Change in volume per atom, distance to the site's neighbours and density of states near the Fermi level of point defects in crystals that contain platinum

For 9 point defects in crystals that contain platinum we calculated the change in volume per atom, distance to the site's neighbours and density of states near the Fermi level with PBEsol in the unnamed code, and the results are gathered in the table below.

\begin{tabular}{lrrrrr}
\hline
crystal & crystal structure & defect & change in volume (\%) & mean distance to neighbours (Å) & DOS within 0.4 eV of the Fermi level (states/eV per atom) \\
\hline
Pt2Si & P-62m & 11.1\% Ge & 0.83 & 2.557 & 0.19 \\
Al6NiPt3 & P3m1 & 16.7\% Hg & 4.52 & 2.631 & 0.29 \\
NiPtSi2 & Pm & 16.7\% Ge & 1.82 & 2.714 & 0.30 \\
Ni2Pt2SiGe3 & Pm & Zn-doped, cell of 32 atoms & -0.13 & 2.623 & 0.34 \\
ZnAgPt2 & Pmmm & Mg-doped, +1\% biaxial strain in the (100) plane, cell of 32 atoms & 0.01 & 2.791 & 0.36 \\
AuPt & WC type & Li-doped, cell of 36 atoms & -0.85 & 2.786 & 0.57 \\
AgAu2Pt3 & C2 & 5.56\% Li & -0.43 & 2.794 & 0.76 \\
Ni3Pt2Ru & C2/m & 16.7\% Cu & 0.42 & 2.631 & 1.46 \\
Ni6Pt & R-3m & 16.7\% Pd & 5.44 & 2.604 & 1.48 \\
\hline
\end{tabular}

Ni6Pt with 16.7% Pd shows the highest density of states near the Fermi level in this set, 1.48 states/eV per atom, and Pt2Si with 11.1% Ge the lowest, 0.19 states/eV per atom. The density of states near the Fermi level does not follow the distance to the site's neighbours in any recognisable pattern across this set. Taken as a group, the 3 crystals that contain silicon have a mean density of states near the Fermi level of 0.28 states/eV per atom, the others one of 0.82 states/eV per atom.